Gap between filled and empty levels and maximum atomic spin moment for a set of point defects in crystals that contain sulfur

So far, 6 point defects in crystals that contain sulfur have been calculated with PBE in GPAW 26.7.0, and their gap between filled and empty levels and maximum atomic spin moment are listed in the table. Before these calculations, all structures were relaxed with PBEsol.

```
crystal   crystal structure                        defect  gap between filled and empty levels (eV)  max. spin moment of an atom (μB)
Na2Zn2S3             P2_1/c    Pb-doped, cell of 28 atoms                                       0.3                             0.192
Fe2S3O12                R-3    Al-doped, cell of 34 atoms                                       1.1                             4.038
KCrAs2S7                 C2    Br-doped, cell of 33 atoms                                       0.0                             2.481
TaCu3S4               P-43m    Cl-doped, cell of 32 atoms                                       0.0                             0.383
NbCu3S4               P-43m  Nb vacancy, cell of 31 atoms                                       0.0                             0.095
MnS                    R-3m   S vacancy, cell of 27 atoms                                       0.4                             3.974
```

In general, the maximum atomic spin moment is larger where the gap between filled and empty levels is larger, with some exceptions. The trend does not hold for Pb-doped Na2Zn2S3 and Br-doped KCrAs2S7. Although Pb-doped Na2Zn2S3 has the larger gap between filled and empty levels (0.3 eV against 0.0 eV), its maximum atomic spin moment is smaller: 0.192 μB against 2.481 μB.